The following table gives the minimum direct gap and formation energy for 10 crystals that contain sulfur. Every entry is the result of an r2SCAN calculation performed with GPAW 26.7.0. Some of these crystals exist only on paper, and calculations of this kind cannot settle whether all of them can be made.

| crystal | minimum direct gap (eV) | formation energy (eV/atom) |
|---|---|---|
| MgSnS3 (Cm) | 1.36 | -0.853 |
| HfZnCu2S4 (I-4) | 1.83 | -0.969 |
| Zn2Cd2Se3S (Pm) | 1.43 | -0.806 |
| Cd3TeSeS (Imm2) | 0.94 | -0.689 |
| Mg2SO (P4/mmm) | 4.03 | -1.937 |
| Ge2SeS (P4/nmm) | 0.73 | -0.162 |
| IrHS2 (R3m) | 1.78 | -0.391 |
| BaS (NiAs type) | 2.73 | -2.319 |
| Zn3Se2S (I-4m2) | 2.10 | -0.897 |
| Sn4Pb2Se5S (Cm) | 0.21 | -0.493 |

No crystal in the table exceeds Mg2SO in minimum direct gap (4.03 eV), and none falls below Sn4Pb2Se5S (0.21 eV). Looking down the table, I see that the crystals with a larger minimum direct gap mostly show a lower formation energy. I note an exception in IrHS2 and MgSnS3. Although IrHS2 has a larger minimum direct gap (1.78 eV) than MgSnS3 (1.36 eV), its formation energy of -0.391 eV/atom is higher than the -0.853 eV/atom found for MgSnS3. The 5 crystals that contain selenium have a mean minimum direct gap of 1.08 eV, the others one of 2.35 eV.